### Table of shear modulus, mean nearest-neighbour distance and bulk modulus for crystals of four elements

The table lists the shear modulus, mean nearest-neighbour distance and bulk modulus of 14 crystals of four elements, calculated with PET-MAD-S 1.6 in UPET 0.3.1.

| crystal | shear modulus (GPa) | mean nearest-neighbour distance (Å) | bulk modulus (GPa) |
|---|---|---|---|
| BaGaCuF6 (P312) | 9.3 | 2.02 | 60 |
| K6Au2Si3Ge5 (Pm) | 12.0 | 2.79 | 22 |
| Ca4Li2CdHg (R-3m) | 17.0 | 3.29 | 26 |
| MgZn2Te2Se (P3m1) | 21.4 | 2.61 | 44 |
| InSbAsP (Pmm2) | 21.6 | 2.64 | 35 |
| GaIn2Sb2N (P3m1) | 21.8 | 2.42 | 57 |
| AlInBiP (R3m) | 22.6 | 2.60 | 51 |
| GaIn2Sb2As (Pm) | 24.1 | 2.63 | 48 |
| La2TaNbS8 (C2) | 27.5 | 2.45 | 69 |
| Cu2ZnSnS4 (I-42m) | 29.0 | 2.32 | 73 |
| Y3GaCdS7 (P6_3) | 33.9 | 2.51 | 57 |
| Ca2WMoO8 (I-4) | 38.9 | 1.89 | 85 |
| AlGa4SbP4 (Cm) | 44.1 | 2.39 | 71 |
| Ta2NbW2C5 (R-3m) | 142.8 | 2.20 | 279 |

Among the crystals listed, Ta2NbW2C5 has the highest shear modulus, at 142.8 GPa, and BaGaCuF6 the lowest shear modulus, at 9.3 GPa. On the whole, the bulk modulus increases with the shear modulus, though the trend admits exceptions. InSbAsP has a higher shear modulus than BaGaCuF6 (21.6 GPa against 9.3 GPa), yet its bulk modulus is lower, at 35 GPa against 60 GPa.